# Crystals of space group Cm compared by maximum zone-centre phonon frequency without LO shift, mean nearest-neighbour distance, bulk modulus and shear modulus

We ran PET-OMat-S calculations in UPET for 14 crystals of space group Cm, and the table gives their maximum zone-centre phonon frequency without LO shift, mean nearest-neighbour distance, bulk modulus and shear modulus.

| crystal | max. phonon at Γ, no LO shift (cm⁻¹) | mean nearest-neighbour distance (Å) | bulk modulus (GPa) | shear modulus (GPa) |
|---|---|---|---|---|
| In3CuSn | 160.2 | 3.00 | 48 | 3.80 |
| Bi3As | 148.9 | 2.91 | 38 | 14.89 |
| KBaAl2Au2 | 250.2 | 2.84 | 32 | 13.87 |
| MgZn2HgTe4 | 262.8 | 2.72 | 37 | 16.57 |
| NbW2Si5Sn | 392.7 | 2.65 | 179 | 126.45 |
| Ga3In2Sb3As2 | 226.3 | 2.63 | 44 | 25.51 |
| Fe3CoPd3 | 242.5 | 2.57 | 139 | 46.05 |
| Mg3HgSe2S2 | 313.8 | 2.53 | 48 | 16.29 |
| Co3Ni3Pd4 | 268.3 | 2.51 | 174 | 56.58 |
| Si4Ge7Pb3 | 363.2 | 2.49 | 50 | 29.43 |
| ZnCdHg4S6 | 281.1 | 2.49 | 52 | 18.83 |
| Al2Ga4As5P | 401.0 | 2.45 | 64 | 40.39 |
| Si3GeSn | 468.0 | 2.44 | 66 | 43.75 |
| ZnCdCu2O4 | 504.4 | 2.00 | 108 | 20.70 |

The mean nearest-neighbour distance ranges from 2.00 Å for ZnCdCu2O4 up to 3.00 Å for In3CuSn. There is a tendency for the maximum zone-centre phonon frequency without LO shift to be lower in crystals whose mean nearest-neighbour distance is larger. NbW2Si5Sn and Co3Ni3Pd4 go against this. The mean nearest-neighbour distance is 2.65 Å for NbW2Si5Sn and 2.51 Å for Co3Ni3Pd4, while the maximum zone-centre phonon frequency without LO shift is 392.7 cm⁻¹ for NbW2Si5Sn and 268.3 cm⁻¹ for Co3Ni3Pd4, so NbW2Si5Sn has the higher maximum zone-centre phonon frequency without LO shift despite its larger mean nearest-neighbour distance. The mean nearest-neighbour distance hardly differs between NbW2Si5Sn and Ga3In2Sb3As2, at 2.65 Å and 2.63 Å, while the maximum zone-centre phonon frequency without LO shift is 392.7 cm⁻¹ for NbW2Si5Sn and 226.3 cm⁻¹ for Ga3In2Sb3As2.

Calculations of this kind do not show whether all of these crystals can be made, and some of them exist only on paper.